# Elastic constant C33, Young's modulus and Debye temperature of crystals that contain indium

Here are 10 crystals that contain indium. The columns show elastic constant C33, Young's modulus and Debye temperature. These are calculated values. The method is SevenNet-l3i5+D3(BJ), and the program is SevenNet 0.13.0.

| crystal | C33 (GPa) | Young's modulus (GPa) | elastic Debye temperature (K) |
|---|---|---|---|
| GaInN2 (P3m1) | 281 | 166.5 | 436.57 |
| AlIn3O6 (R3) | 230 | 194.5 | 490.74 |
| GaInP2 (P3m1) | 136 | 83.2 | 314.56 |
| AlIn2As3 (P3m1) | 102 | 62.9 | 243.37 |
| Sc4InN5 (R-3m) | 364 | 303.5 | 704.08 |
| GaInAs2 (P3m1) | 96 | 63.7 | 239.81 |
| AlIn2Sb3 (P3m1) | 67 | 36.0 | 166.23 |
| GaInSb2 (P3m1) | 65 | 36.5 | 164.28 |
| Ga3In2SbAs4 (R3m) | 96 | 58.0 | 225.26 |
| In2AsP (P-4m2) | 91 | 72.7 | 258.20 |

Among these crystals, Sc4InN5 has the highest Debye temperature. GaInSb2 has the lowest one. There is a trend here. Where the Debye temperature is higher, the Young's modulus is mostly higher as well. Not every pair fits. AlIn2As3 has the higher Debye temperature, 243.37 K compared with 239.81 K for GaInAs2. Its Young's modulus, 62.9 GPa, is lower than the 63.7 GPa of GaInAs2.